# Table of net spin moment per atom, formation energy and volume per atom for crystals of four elements

Using VASP and PBE+U, we calculated the net spin moment per atom, formation energy and volume per atom for 13 crystals of four elements, and the table shows the results. Mean atomic masses need no calculations of this kind, since the formula fixes them.

```json
[
  {"crystal": "EuAl2NiPt8", "structure": "I4_1/amd", "net moment per atom (μB)": 0.563, "formation energy (eV/atom)": -0.60, "mean atomic mass (u)": 152, "volume per atom (Å³)": 16.73},
  {"crystal": "CoAgAuO2", "structure": "C2/c", "net moment per atom (μB)": 0.000, "formation energy (eV/atom)": -0.62, "mean atomic mass (u)": 79, "volume per atom (Å³)": 17.20},
  {"crystal": "Co2AgBiO4", "structure": "P4/nmm", "net moment per atom (μB)": 0.000, "formation energy (eV/atom)": -1.09, "mean atomic mass (u)": 62, "volume per atom (Å³)": 15.76},
  {"crystal": "BaCr2Co2O8", "structure": "R-3", "net moment per atom (μB)": 0.308, "formation energy (eV/atom)": -1.94, "mean atomic mass (u)": 37, "volume per atom (Å³)": 12.79},
  {"crystal": "Eu6Zr2Hf3S16", "structure": "I4/mmm", "net moment per atom (μB)": 1.556, "formation energy (eV/atom)": -1.99, "mean atomic mass (u)": 79, "volume per atom (Å³)": 24.98},
  {"crystal": "RbNiPtF5", "structure": "Imma", "net moment per atom (μB)": 0.000, "formation energy (eV/atom)": -2.17, "mean atomic mass (u)": 54, "volume per atom (Å³)": 16.02},
  {"crystal": "Ba5Fe2RuO10", "structure": "I4/mmm", "net moment per atom (μB)": 0.062, "formation energy (eV/atom)": -2.31, "mean atomic mass (u)": 59, "volume per atom (Å³)": 16.57},
  {"crystal": "MnCoCuF6", "structure": "P-31c", "net moment per atom (μB)": 0.111, "formation energy (eV/atom)": -2.36, "mean atomic mass (u)": 32, "volume per atom (Å³)": 12.33},
  {"crystal": "RbCoCuF5", "structure": "Imma", "net moment per atom (μB)": 0.250, "formation energy (eV/atom)": -2.37, "mean atomic mass (u)": 38, "volume per atom (Å³)": 15.58},
  {"crystal": "Ca3FeRhO6", "structure": "R-3c", "net moment per atom (μB)": 0.000, "formation energy (eV/atom)": -2.49, "mean atomic mass (u)": 34, "volume per atom (Å³)": 12.15},
  {"crystal": "Ba2CoB6O12", "structure": "R-3", "net moment per atom (μB)": 0.143, "formation energy (eV/atom)": -2.88, "mean atomic mass (u)": 28, "volume per atom (Å³)": 11.90},
  {"crystal": "LaMgCrO4", "structure": "P4/nmm", "net moment per atom (μB)": 0.000, "formation energy (eV/atom)": -3.12, "mean atomic mass (u)": 40, "volume per atom (Å³)": 12.15},
  {"crystal": "Ba3Ta2CoO9", "structure": "C2/m", "net moment per atom (μB)": 0.200, "formation energy (eV/atom)": -3.20, "mean atomic mass (u)": 65, "volume per atom (Å³)": 14.02}
]
```

In this set, the net spin moment per atom does not follow the volume per atom in any obvious way. The 8 crystals that contain oxygen have a mean net spin moment per atom of 0.089 μB, compared with 0.496 μB for the rest.